## Calculated values of maximum shift of a host atom, outward shift of the neighbours and defect formation energy for aluminium vacancies

The table lists the maximum shift of a host atom, outward shift of the neighbours and defect formation energy of 9 aluminium vacancies, calculated with PET-OMAD-S in UPET.

\begin{tabular}{lrrrrr}
\hline
crystal & crystal structure & defect & max. shift of a host atom (Å) & mean outward shift of neighbours (Å) & defect formation energy (eV) \\
\hline
AlBSbP & Pmm2 & Al vacancy, cell of 31 atoms & 0.311 & -0.202 & -0.71 \\
AlSb & – & Al vacancy, sheet, cell of 35 atoms & 0.294 & -0.182 & 0.14 \\
AlCu & P4/mmm & Al vacancy, +1.5\% biaxial strain in the (001) plane, cell of 31 atoms & 0.065 & -0.051 & 0.39 \\
Al2Ga & C2/c & Al vacancy (site 2 of 2), cell of 35 atoms & 0.134 & -0.051 & 0.39 \\
ZnAl & R-3m & Al vacancy, cell of 49 atoms & 0.101 & -0.074 & 0.54 \\
AlBSb2 & R3m & Al vacancy, cell of 27 atoms & 0.434 & -0.345 & 0.70 \\
TiTaAl6 & Cmmm & Al vacancy (site 2 of 3), cell of 31 atoms & 0.115 & -0.038 & 2.29 \\
Nb6AlGa & Pm-3 & Al vacancy, cell of 31 atoms & 0.019 & -0.007 & 3.35 \\
Nb6AlSb & Pm-3 & Al vacancy, cell of 31 atoms & 0.016 & 0.000 & 3.95 \\
\hline
\end{tabular}

The outward shift of the neighbours mostly decreases as the maximum shift of a host atom increases. The trend does not hold for the Al vacancy in Al2Ga and the Al vacancy in ZnAl. Although the maximum shift of a host atom of the Al vacancy in Al2Ga is larger (0.134 Å compared with 0.101 Å), its outward shift of the neighbours is larger, at -0.051 Å against -0.074 Å. The Al vacancy in AlBSb2 has the largest maximum shift of a host atom in the table, and the Al vacancy in Nb6AlSb has the smallest maximum shift of a host atom.

All defects are treated as neutral, with energies given for atoms exchanged with the pure elements.